### Films with (100) faces: mean nearest-neighbour distance and density of states near the Fermi level

In this example we look at 11 films with (100) faces. For each of them the table gives the mean nearest-neighbour distance and density of states near the Fermi level, all calculated with r2SCAN using the unnamed code.

```json
[
  {"crystal": "TaNbVWO8(100)", "crystal structure": "Imm2", "film": "10.0 Å", "mean nearest-neighbour distance (Å)": 1.9078, "DOS within 0.2 eV of the Fermi level (states/eV per atom)": 0.4},
  {"crystal": "TaNbN(100)", "crystal structure": "P4/nmm", "film": "4.7 Å", "mean nearest-neighbour distance (Å)": 2.0708, "DOS within 0.2 eV of the Fermi level (states/eV per atom)": 0.7},
  {"crystal": "LaNi2P2(100)", "crystal structure": "I4/mmm", "film": "4.0 Å", "mean nearest-neighbour distance (Å)": 2.3234, "DOS within 0.2 eV of the Fermi level (states/eV per atom)": 0.5},
  {"crystal": "VNi3(100)", "crystal structure": "I4/mmm", "film": "5.3 Å", "mean nearest-neighbour distance (Å)": 2.4127, "DOS within 0.2 eV of the Fermi level (states/eV per atom)": 1.4},
  {"crystal": "AlCu(100)", "crystal structure": "C2/m", "film": "8.9 Å", "mean nearest-neighbour distance (Å)": 2.4528, "DOS within 0.2 eV of the Fermi level (states/eV per atom)": 0.3},
  {"crystal": "ZrTiSi3Ge(100)", "crystal structure": "C2", "film": "4.4 Å", "mean nearest-neighbour distance (Å)": 2.4860, "DOS within 0.2 eV of the Fermi level (states/eV per atom)": 0.4},
  {"crystal": "HfTiSi3Ge(100)", "crystal structure": "–", "film": "9 Å, Ge at the surface", "mean nearest-neighbour distance (Å)": 2.5541, "DOS within 0.2 eV of the Fermi level (states/eV per atom)": 0.4},
  {"crystal": "TaW(100)", "crystal structure": "Cmmm", "film": "11.1 Å", "mean nearest-neighbour distance (Å)": 2.6990, "DOS within 0.2 eV of the Fermi level (states/eV per atom)": 1.0},
  {"crystal": "AgAu3(100)", "crystal structure": "I4/mmm", "film": "4.1 Å", "mean nearest-neighbour distance (Å)": 2.8370, "DOS within 0.2 eV of the Fermi level (states/eV per atom)": 0.3},
  {"crystal": "Zr2Au(100)", "crystal structure": "I4/mmm", "film": "8.3 Å", "mean nearest-neighbour distance (Å)": 2.9239, "DOS within 0.2 eV of the Fermi level (states/eV per atom)": 0.9},
  {"crystal": "In(100)", "crystal structure": "I4/mmm", "film": "13.4 Å", "mean nearest-neighbour distance (Å)": 3.2754, "DOS within 0.2 eV of the Fermi level (states/eV per atom)": 0.5}
]
```

Of all the crystals listed, In(100) has the largest mean nearest-neighbour distance (3.2754 Å) and TaNbVWO8(100) the smallest (1.9078 Å). For these crystals, the mean nearest-neighbour distance varies without any clear link to the density of states near the Fermi level.